Density, formation energy and volume per atom in crystals of space group I4/mmm that contain germanium

We calculated the density, formation energy and volume per atom of 12 crystals of space group I4/mmm that contain germanium. The method was LDA. The program was GPAW. The results are collected in the table below.

```
crystal,density (g/cm³),formation energy (eV/atom),volume per atom (Å³)
LaCu2Ge2,7.964,-0.6001,17.15
CeCu2Ge2,8.319,-0.5172,16.47
SrPd2Ge2,7.832,-0.7576,18.90
MoGe2,9.198,-0.2507,14.52
CaCu2Ge2,6.325,-0.4390,16.40
VGe2,7.790,-0.2242,13.94
LaRh2Ge2,9.114,-0.9296,17.85
WGe2,12.468,-0.0413,14.61
YRh2Ge2,8.741,-0.9432,16.72
YCu2Ge2,7.560,-0.5814,15.87
SrCd2Ge2,6.812,-0.3570,22.31
SiGe2,5.665,0.3703,16.94
```

We looked for a connection between the volume per atom and the density. In this table, none is clearly visible. Density equals mean atomic mass divided by volume per atom. The factor 1.6605 turns u per Å³ into g/cm³. Look at MoGe2 and WGe2. They nearly share the same volume per atom: 14.52 Å³ against 14.61 Å³. But the density of MoGe2 is 9.198 g/cm³, while that of WGe2 is 12.468 g/cm³. Let us start with the density. WGe2 has the highest density in the table, at 12.468 g/cm³. SiGe2 has the lowest, at 5.665 g/cm³.

A volume calculated with LDA is usually a bit smaller than the measured one. The density is then a bit too high.